## Computed outward shift of the neighbours and maximum shift of a host atom for a set of antimony vacancies in crystals that contain antimony

The table below summarises the outward shift of the neighbours and maximum shift of a host atom of 15 antimony vacancies in crystals that contain antimony. All values were obtained from PBEsol calculations performed in GPAW.

| crystal | crystal structure | defect | mean outward shift of neighbours (Å) | max. shift of a host atom (Å) |
|---|---|---|---|---|
| BiSb3Te5Se | – | Sb vacancy (site 2 of 3), sheet, cell of 19 atoms | -0.036 | 1.4 |
| Ga3Sb2As | P3m1 | Sb vacancy (site 1 of 2), cell of 23 atoms | -0.268 | 0.9 |
| BiSbTe3 | – | Sb vacancy, sheet, cell of 19 atoms | 0.190 | 0.8 |
| BiSbTe2Se | – | Sb vacancy, sheet, cell of 19 atoms | 0.253 | 0.8 |
| GaSb | I-4m2 | Sb vacancy, +3% biaxial strain in the (001) plane, cell of 31 atoms | -0.213 | 0.7 |
| Ga2SbAs | P-4m2 | Sb vacancy, cell of 31 atoms | -0.512 | 0.7 |
| Al2In2SbAs3 | R3m | Sb vacancy, cell of 31 atoms | -0.276 | 0.5 |
| AlIn2Sb2As | P3m1 | Sb vacancy (next to 4 In), cell of 23 atoms | -0.238 | 0.5 |
| GeBiSbTe4 | – | Sb vacancy, sheet, cell of 27 atoms | -0.109 | 0.4 |
| SnSb2Te2S2 | – | Sb vacancy (next to 3 S and 3 Te), sheet, cell of 27 atoms | 0.003 | 0.3 |
| Ge2BiSb3Te8 | Pm | Sb vacancy (next to 3 Sb and 3 Te), cell of 27 atoms | -0.134 | 0.3 |
| LaPtSb | half-Heusler | Sb vacancy, cell of 23 atoms | 0.165 | 0.2 |
| VFeSb | half-Heusler | Sb vacancy, cell of 23 atoms | -0.103 | 0.1 |
| Nb6BiSb | Pm-3 | Sb vacancy, cell of 31 atoms | -0.031 | 0.0 |
| NbFeSb | half-Heusler | Sb vacancy, cell of 23 atoms | 0.001 | 0.0 |

Values of the outward shift of the neighbours range from -0.512 Å for the Sb vacancy in Ga2SbAs to 0.253 Å for the Sb vacancy in BiSbTe2Se. The data provide no clear evidence of a correlation between the outward shift of the neighbours and the maximum shift of a host atom. A mean outward shift of the neighbours of -0.324 Å is obtained for the 4 crystals that contain arsenic, as opposed to -0.001 Å for the rest of the set.